# Table of minimum direct gap, ionisation energy and electron affinity for films that contain tin

The table lists the minimum direct gap, ionisation energy and electron affinity of 9 films that contain tin. All values were calculated with HSE06@PBE in GPAW 26.7.0. The crystal structures were relaxed with r2SCAN before these calculations.

| crystal | crystal structure | film | minimum direct gap (eV) | ionisation energy (eV) | electron affinity (eV) |
|---|---|---|---|---|---|
| HfSnO4(100) | Cmmm | 6.8 Å | 3.50 | 8.9 | 5.5 |
| SnSiO4(010) | Cmmm | 12.9 Å | 3.48 | 8.6 | 5.2 |
| GeSnO4(100) | I-4m2 | 5.9 Å | 3.25 | 7.7 | 4.8 |
| SnO2(001) | Fd-3m | 11.2 Å | 2.65 | 7.5 | 4.9 |
| CdSnP2(110) | I-42d | 8.3 Å | 1.74 | 5.7 | 4.1 |
| PtSnSe(001) | P2_13 | 9.5 Å | 0.96 | 5.6 | 4.6 |
| Si5Sn(11-20) | P3m1 | 4.0 Å, H-capped | 2.75 | 5.5 | 2.7 |
| Si3Sn(010) | Fmm2 | 19.3 Å, H-capped | 1.06 | 4.6 | 3.7 |
| SrSnS2(010) | P2_1/c | 5.8 Å | 2.41 | 4.2 | 1.8 |

Of all the crystals, HfSnO4(100) has the largest electron affinity (5.5 eV). SrSnS2(010) has the smallest electron affinity (1.8 eV). In most cases, a higher ionisation energy goes with a larger electron affinity. There may be exceptions.

The trend does not hold for GeSnO4(100) and SnO2(001). GeSnO4(100) has an ionisation energy of 7.7 eV and SnO2(001) one of 7.5 eV. Still, the electron affinity of GeSnO4(100) is smaller: 4.8 eV against 4.9 eV. Compare PtSnSe(001) and Si5Sn(11-20). Their ionisation energy is nearly equal, at 5.6 eV and 5.5 eV. Their electron affinity differs clearly, at 4.6 eV and 2.7 eV. Taking only the 4 crystals that contain oxygen, the mean electron affinity is 5.1 eV. Taking all the others, it is 3.4 eV.